Calculated in-plane Young's modulus and mean nearest-neighbour distance for sheets that contain platinum

We calculated the in-plane Young's modulus and mean nearest-neighbour distance of 6 sheets that contain platinum with PET-OMat-S, using UPET 0.3.1. The table shows the results.

| crystal | in-plane Young's modulus (N/m) | mean nearest-neighbour distance (Å) |
|---|---|---|
| PtTe2 | 53.13 | 2.71 |
| ZrPtSe4 | 43.47 | 2.58 |
| PtSe2 | 54.86 | 2.53 |
| VPtSe4 | 42.14 | 2.53 |
| PtS2 | 71.04 | 2.40 |
| PtO2 | 126.71 | 2.05 |

The mean nearest-neighbour distance ranges from 2.05 Å for PtO2 to 2.71 Å for PtTe2. Crystals with a larger mean nearest-neighbour distance mostly have a lower in-plane Young's modulus. The tendency does not hold for PtTe2 and VPtSe4. Although the mean nearest-neighbour distance of PtTe2 is larger (2.71 Å against 2.53 Å), its in-plane Young's modulus is higher (53.13 N/m against 42.14 N/m).